For 11 crystals of space group P2/m, this entry gives formation energy and mean nearest-neighbour distance as obtained from SevenNet-l3i5 calculations in SevenNet. Unlike the other columns, the mean atomic mass requires no calculation beyond the formula.

| crystal | mean atomic mass (u) | formation energy (eV/atom) | mean nearest-neighbour distance (Å) |
|---|---|---|---|
| ZrSiGe2O8 | 32.7 | -2.141 | 1.89 |
| AlGaSnO5 | 36.9 | -2.113 | 1.91 |
| CoPt | 127.0 | -0.083 | 2.59 |
| TiMo3 | 83.9 | -0.142 | 2.69 |
| Si3Sn | 50.7 | 0.135 | 2.44 |
| Al2RhRu | 64.5 | -0.939 | 2.57 |
| TaNb3O8 | 49.0 | -2.460 | 1.99 |
| TaNb2In | 120.4 | 0.325 | 2.82 |
| NbVW2 | 127.9 | -0.039 | 2.72 |
| Co2NiRuSi8 | 41.9 | -0.439 | 2.32 |
| HfTiCr2N4 | 48.3 | -1.020 | 2.09 |

A higher mean atomic mass goes, on the whole, with a larger mean nearest-neighbour distance. TaNb3O8 runs against this tendency: its mean atomic mass of 49.0 u is higher than that of Co2NiRuSi8 (41.9 u), yet its mean nearest-neighbour distance, 1.99 Å, is smaller than the 2.32 Å of Co2NiRuSi8. Between ZrSiGe2O8, at 1.89 Å, and TaNb2In, at 2.82 Å, lie all other mean nearest-neighbour distances of the table.